For 10 crystals that contain antimony, the elastic constant C13 and formation energy were calculated at the PBE level in the unnamed code. The results are tabulated below.

| crystal | structure | C13 (GPa) | formation energy (eV/atom) |
|---|---|---|---|
| Ca4BiSbO | I4mm | 23.57 | -1.574 |
| Al2GaSb2As | P3m1 | 25.37 | -0.239 |
| B6Sb | R-3m | 48.70 | 0.028 |
| Ga7Sb3As4 | R3 | 24.18 | -0.250 |
| In4SbAsP2 | R3m | 26.85 | -0.170 |
| Al6BiSb5 | P-4m2 | 34.39 | -0.131 |
| NaLi3Nb2Sb2O12 | R3 | 81.69 | -2.050 |
| TiAl2GaSb4 | P-4m2 | 36.93 | -0.038 |
| Al4SbAs2P | P-42m | 47.24 | -0.407 |
| GaIn2SbAs2 | P-3m1 | 46.17 | -0.005 |

The elastic constant C13 was highest for NaLi3Nb2Sb2O12 (81.69 GPa) and lowest for Ca4BiSbO (23.57 GPa). Across these crystals, the formation energy gave no useful indication of the elastic constant C13.